Point defects in crystals that contain sulfur: distance to the site's neighbours and change in volume per atom

The 10 point defects in crystals that contain sulfur in the table come with their distance to the site's neighbours and change in volume per atom. These are rev-vdW-DF2 results from Quantum ESPRESSO.

| crystal | crystal structure | defect | mean distance to neighbours (Å) | change in volume (%) |
|---|---|---|---|---|
| Ge4Se3S | Pm | 16.7% Bi | 2.8954 | 4.671 |
| Se5S | P1 | 6.67% Sb | 2.6818 | -0.413 |
| TiSn2S6 | P-31m | 16.7% Sb | 2.5808 | 0.527 |
| SnSeS | P3m1 | 25% Al | 2.4811 | -6.038 |
| PbSnS3 | R3m | 14.3% In, +0.8% biaxial strain in the (0001) plane | 2.4088 | 3.103 |
| Mo2Te3S | P3m1 | P-doped, cell of 24 atoms | 2.4453 | -0.493 |
| Cu2TeS | P4mm | 25% Br | 2.5508 | 5.063 |
| ZrTi2Se3S3 | P3m1 | 8.33% As | 2.6153 | -1.014 |
| Ge8Se7S | Pm | 7.14% Br | 2.9112 | -1.231 |
| Zn3In2S6 | P3m1 | Cu-doped, cell of 33 atoms | 2.3008 | -0.631 |

Ge8Se7S with 7.14% Br has the largest distance to the site's neighbours here (2.9112 Å). Cu-doped Zn3In2S6 has the smallest (2.3008 Å). We see no clear pattern between distance to the site's neighbours and change in volume per atom in this set. Ge4Se3S with 16.7% Bi has a distance to the site's neighbours of 2.8954 Å and Ge8Se7S with 7.14% Br one of 2.9112 Å. Their change in volume per atom values, 4.671 % and -1.231 %, lie well apart.